Calculated volume per atom, density of states near the Fermi level, band gap and formation energy for crystals that contain rubidium

For 9 crystals that contain rubidium, volume per atom, density of states near the Fermi level, band gap and formation energy were computed with PBEsol, using VASP 6.6.1, and are collected below.

| crystal | volume per atom (Å³) | DOS within 0.2 eV of the Fermi level (states/eV per atom) | band gap (eV) | formation energy (eV/atom) |
|---|---|---|---|---|
| RbLaV2O6 (Fm-3m) | 11.27 | 0.33 | 0.0 | -2.690 |
| RbW2O6 (Fm-3m) | 13.05 | 0.15 | 0.0 | -2.203 |
| RbB3C5 (Amm2) | 14.86 | 0.18 | 0.0 | 0.159 |
| Rb2MnAgF6 (Fm-3m) | 15.73 | 0.21 | 0.0 | -2.335 |
| RbCu4Te3 (P4/mmm) | 23.00 | 0.31 | 0.0 | -0.229 |
| Rb2Cu3S4 (Fmmm) | 23.20 | 0.87 | 0.0 | -0.493 |
| Rb2ZnCoCl6 (P-3m1) | 24.59 | 0.69 | 0.0 | -1.337 |
| RbTiSeO (Pmm2) | 24.68 | 0.50 | 0.0 | -1.558 |
| RbAsTe2 (P4/mbm) | 33.92 | 0.70 | 0.0 | -0.216 |

At the top of the range sits RbAsTe2, with a volume per atom of 33.92 Å³. RbLaV2O6 is at the bottom with 11.27 Å³. There is a general tendency for a higher density of states near the Fermi level to come with a larger volume per atom. An exception is RbLaV2O6 against RbB3C5. Its density of states near the Fermi level is higher (0.33 states/eV per atom against 0.18 states/eV per atom), yet its volume per atom is smaller (11.27 Å³ against 14.86 Å³). A further pair goes against the trend as well. Compared with RbTiSeO, Rb2Cu3S4 has the higher density of states near the Fermi level, 0.87 states/eV per atom against 0.50 states/eV per atom, but its volume per atom, at 23.20 Å³, is smaller than the 24.68 Å³ of RbTiSeO. Although Rb2ZnCoCl6 and RbAsTe2 hardly differ in density of states near the Fermi level (0.69 states/eV per atom versus 0.70 states/eV per atom), their volume per atom values, 24.59 Å³ and 33.92 Å³, are clearly different. These calculations do not show whether all of these crystals can be made. Some exist only on paper.